Listed are 8 crystals of space group P31m that contain germanium with their volume per atom and band gap, all calculated with PBEsol as implemented in VASP.

```
crystal	volume per atom (Å³)	band gap (eV)
TiCoGe	13.27	0.000
SiGe8Sn3	25.33	0.000
Pt6Si2Ge	14.70	0.000
Si5GeSn3C9	12.31	0.721
SiGe2Sn	24.81	0.000
Zn3Si2GeP6	19.21	0.000
Ge5SnC6	12.48	2.159
Mg3Si2GeSb6	30.82	0.000
```

The volumes per atom span 12.31 Å³ (Si5GeSn3C9) to 30.82 Å³ (Mg3Si2GeSb6). Crystals with a larger volume per atom mostly have a smaller band gap, though not without exception.

Compare Ge5SnC6 with Si5GeSn3C9: the volume per atom is 12.48 Å³ against 12.31 Å³, while the band gap is 2.159 eV against 0.721 eV, so the band gap of Ge5SnC6 is larger despite its larger volume per atom. Si5GeSn3C9 and Ge5SnC6 have nearly the same volume per atom (12.31 Å³ and 12.48 Å³) but clearly different band gaps (0.721 eV and 2.159 eV).

Measured band gaps are usually larger than those from PBEsol. Not every crystal listed here has necessarily been made. Some are known only from calculations, which cannot show whether synthesis is possible.